Crystals that contain phosphorus and their formation energy and shear modulus

What follows is a table of 19 crystals that contain phosphorus with their formation energy and shear modulus. None of the values is measured. All were calculated at the PBEsol level using the unnamed plane-wave code.

```
crystal       structure  formation energy (eV/atom)  shear modulus (GPa)
SbP3                 Pm                        0.10                   27
CdP4             P2_1/c                       −0.08                   30
CdP2             I4_122                       −0.11                   28
Ga4Sb3P           P-43m                       −0.15                   34
In6SbAsP4          C222                       −0.16                   28
Ga3Sb2P            Imm2                       −0.18                   37
CuBiPCl          Pmn2_1                       −0.23                   20
GaIn2P3            Imm2                       −0.26                   38
Mg2GeSnAs2P2         C2                       −0.27                   25
Al3GaSbAs2P          Cm                       −0.33                   38
Ga3As2P            P3m1                       −0.33                   46
AlGaInP3           C222                       −0.38                   42
NaZnP            P4/nmm                       −0.41                   29
Al6As5P            P3m1                       −0.45                   39
B3P2N            Cmc2_1                       −0.46                  198
Ba2Ag2SbP         P-6m2                       −0.76                   29
TaNbAsP            Imm2                       −0.87                  111
Th4As3P           Im-3m                       −1.17                   48
TaPO4              Cmmm                       −2.07                  156
```

The highest formation energy in the table belongs to SbP3, at 0.10 eV/atom, and the lowest to TaPO4, at −2.07 eV/atom. If we compare the shear modulus with the formation energy, the one generally rises as the other falls, though not in every case. One exception is CdP4 compared with Mg2GeSnAs2P2. Although the shear modulus of CdP4 is higher, at 30 GPa against 25 GPa, its formation energy of −0.08 eV/atom is higher than the −0.27 eV/atom of Mg2GeSnAs2P2.